This table gathers calculated values of transverse speed of sound and volume per atom for 19 crystals that contain chromium. The calculations used PET-OMat-S and were run in UPET.

| crystal | structure | transverse speed of sound (km/s) | volume per atom (Å³) |
|---|---|---|---|
| Eu2MnCrBi4 | Imm2 | 1.594 | 29.0 |
| NaCrSeS | R3m | 2.808 | 19.6 |
| TaCrP2 | Imm2 | 2.977 | 14.4 |
| CrW | Cmmm | 2.985 | 14.1 |
| CrWO6 | P2_1 | 3.172 | 13.5 |
| Cr2Ga | I4/mmm | 3.365 | 12.6 |
| Sr2TiCrO6 | P4/mmm | 4.237 | 12.0 |
| Cr2AlN | P6_3/mmc | 3.491 | 11.0 |
| ZrHfCrN3 | P3m1 | 3.820 | 10.8 |
| Ta3VCr2C6 | P3 | 3.248 | 10.7 |
| Cr2WMoN2 | P4mm | 3.557 | 10.7 |
| TaCrC2 | P-6 | 3.152 | 10.6 |
| CrW3CN3 | Pm | 3.409 | 10.0 |
| CrW3Mo2N6 | R3 | 4.188 | 9.8 |
| NbCr4N5 | Immm | 4.133 | 9.3 |
| Cr4WMo3N8 | P-3m1 | 4.576 | 9.3 |
| Mg2CrMoN4 | P-6m2 | 5.595 | 9.3 |
| V3Cr2N5 | C2/m | 4.269 | 8.8 |
| CrFeB8 | C2/m | 6.984 | 7.4 |

The transverse speed of sound and the volume per atom broadly move in opposite directions: where the transverse speed of sound is higher, the volume per atom is mostly smaller. Sr2TiCrO6 and CrW3CN3 go against this trend: Sr2TiCrO6 has the higher transverse speed of sound of the two (4.237 km/s against 3.409 km/s), yet its volume per atom is larger (12.0 Å³ against 10.0 Å³). We see the same departure for Cr2AlN compared with TaCrC2. The transverse speed of sound is higher for Cr2AlN (3.491 km/s against 3.152 km/s), yet the volume per atom is larger for Cr2AlN (11.0 Å³ against 10.6 Å³). Among these crystals, CrFeB8 has the highest transverse speed of sound (6.984 km/s) and Eu2MnCrBi4 the lowest (1.594 km/s).